### Table of distance to the site's neighbours, change in volume per atom and density of states near the Fermi level for point defects in crystals that contain barium

Below are distance to the site's neighbours, change in volume per atom and density of states near the Fermi level for 6 point defects in crystals that contain barium. Every value is a calculated result. The calculations used PBEsol and were run in SIESTA.

| crystal | crystal structure | defect | mean distance to neighbours (Å) | change in volume (%) | DOS within 0.4 eV of the Fermi level (states/eV per atom) |
|---|---|---|---|---|---|
| BaSrSi4 | P2/m | Rb-doped, cell of 24 atoms | 3.2618 | 0.80 | 0.3 |
| BaSi2 | CdI2 type | 25% Sc | 3.0303 | -7.02 | 0.3 |
| BaPd2BiSb | Pmm2 | 12.5% Au | 2.8392 | 0.87 | 0.5 |
| BaN2 | C2/c | 12.5% Zr | 2.6974 | -3.27 | 0.5 |
| BaSrNb2O6 | P4/mmm | 16.7% F | 2.0598 | 2.49 | 0.4 |
| Ba2CaOsO6 | Fm-3m | 16.7% N | 1.7523 | 1.03 | 0.3 |

The change in volume per atom and the distance to the site's neighbours mostly move in opposite directions. Where the change in volume per atom is larger, the distance to the site's neighbours is usually smaller. Rb-doped BaSrSi4 and BaSi2 with 25% Sc are an example of an exception. Although the change in volume per atom of Rb-doped BaSrSi4 is larger, at 0.80 % against -7.02 %, its distance to the site's neighbours is larger, at 3.2618 Å against 3.0303 Å. For BaSrNb2O6 with 16.7% F, the change in volume per atom is 2.49 %. No other crystal in the table reaches this value. At the other end, BaSi2 with 25% Sc has the smallest change in volume per atom, -7.02 %.